Listed below are the electron affinity, ionisation energy and minimum direct gap of 13 films with (001) faces. None of the values is taken from experiment: each was calculated with SCAN, with VASP used for the runs. Prior to these calculations, each crystal structure was relaxed with r2SCAN.

```
crystal      crystal structure    film  electron affinity (eV)  ionisation energy (eV)  minimum direct gap (eV)
BaO(001)             rock salt  11.0 Å                     0.7                   3.187                      2.6
TaAlO4(001)               P2/c   7.3 Å                     3.6                   6.934                      3.4
RbF(001)             rock salt  11.5 Å                     0.4                   6.049                      5.7
MgGeO2(001)               Pnma   5.0 Å                     2.9                   6.229                      3.8
YNbO4(001)                P2/c  10.5 Å                     3.6                   7.481                      4.0
ZrTiO4(001)               P2_1  15.3 Å                     1.2                   4.091                      2.8
BiVO4(001)              I4_1/a   8.7 Å                     5.3                   7.521                      2.2
AgReO4(001)             I4_1/a  11.3 Å                     5.2                   7.360                      2.3
YN(001)              rock salt  22.1 Å                     2.8                   3.370                      0.6
NaIO4(001)              I4_1/a   8.8 Å                     6.0                   8.711                      2.8
YbS(001)             rock salt  11.3 Å                     2.9                   5.239                      2.4
SrTe(001)            rock salt  13.4 Å                     2.5                   4.734                      2.3
MgC2(001)               I4/mmm   8.4 Å                     4.1                   7.117                      3.1
```

The ionisation energy and the minimum direct gap appear to vary independently of each other in this set. Of the crystals listed, RbF(001) has the largest minimum direct gap (5.7 eV), while YN(001) has the smallest minimum direct gap (0.6 eV).